VASP calculations at the PBE level provide the band gap, effective hole mass and effective electron mass listed here for 19 crystals of four elements.

| crystal | structure | band gap (eV) | hole mass (mₑ) | electron mass (mₑ) |
|---|---|---|---|---|
| Sc4CdAs4S | R3m | 1.4 | 2.152 | 3.81 |
| LuTa2AlO8 | P2 | 3.6 | 1.931 | 2.65 |
| Li2VSbO6 | P4/m | 0.5 | 1.632 | 0.38 |
| Y2ZrHgO6 | P2_1/c | 2.4 | 1.612 | 1.10 |
| La2Si3N4O3 | P-42_1m | 2.9 | 1.488 | 1.13 |
| Sr2HfSnO6 | Fm-3m | 3.8 | 1.212 | 0.34 |
| KLiHfN2 | P-4m2 | 1.8 | 1.125 | 0.54 |
| NaLiV2O4 | P-3m1 | 0.8 | 0.944 | 1.31 |
| KNaH2Se2 | Pm | 2.3 | 0.782 | 0.32 |
| YTaPb2O6 | Amm2 | 2.8 | 0.772 | 0.46 |
| Mg2ZnCdS4 | P3m1 | 1.9 | 0.592 | 0.20 |
| La2Te2BrCl | Pmc2_1 | 0.8 | 0.560 | 0.56 |
| Cs2CdSnI6 | P4/m | 0.7 | 0.317 | 0.36 |
| AlGa2In3N6 | P1 | 0.8 | 0.291 | 0.10 |
| Zn3Be2Te3S2 | Cm | 0.5 | 0.274 | 0.17 |
| ZnAg2GeS4 | I-42m | 0.5 | 0.274 | 0.12 |
| Al2Ga2InP5 | Cm | 1.6 | 0.272 | 0.37 |
| Cd7HgSe2S6 | Cm | 0.6 | 0.229 | 0.08 |
| ZnCdHgS3 | Cm | 0.6 | 0.216 | 0.08 |

Effective hole mass and effective electron mass tend to rise together here: a larger effective electron mass mostly comes with a larger effective hole mass. Not every pair follows this. For La2Te2BrCl, the effective electron mass is larger than for Sr2HfSnO6 (0.56 mₑ against 0.34 mₑ), but the effective hole mass is smaller (0.560 mₑ against 1.212 mₑ). It remains open from these calculations whether each crystal can be made. Several of them exist only on paper.